## Maximum atomic spin moment and density of states near the Fermi level across crystals of three elements

This entry records maximum atomic spin moment and density of states near the Fermi level for 7 crystals of three elements. None of the values are measured: each comes from a PBEsol calculation in CP2K 2026.2. Before these calculations, all structures were relaxed with r2SCAN.

```
crystal,max. spin moment of an atom (μB),DOS within 0.2 eV of the Fermi level (states/eV per atom)
SrRuO3 (Imma),0.0,1.039
BaNi3O4 (Cmmm),1.0,0.502
SrRuO3 (cubic perovskite),1.2,0.495
HfVO4 (Cmmm),1.1,0.476
MnPtBi (P4_2/mmc),4.6,0.476
SrCuO2 (Cmcm),0.5,0.392
Sr2VO4 (I4/mmm),0.9,0.323
```

For maximum atomic spin moment, the extremes are MnPtBi at 4.6 μB and SrRuO3 (Imma) at 0.0 μB, the former being the largest and the latter the smallest in the set. Density of states near the Fermi level and maximum atomic spin moment do not appear to be connected in any clear way across these crystals. Mean maximum atomic spin moment: 0.7 μB for the 4 crystals that contain strontium, 2.2 μB for all the others.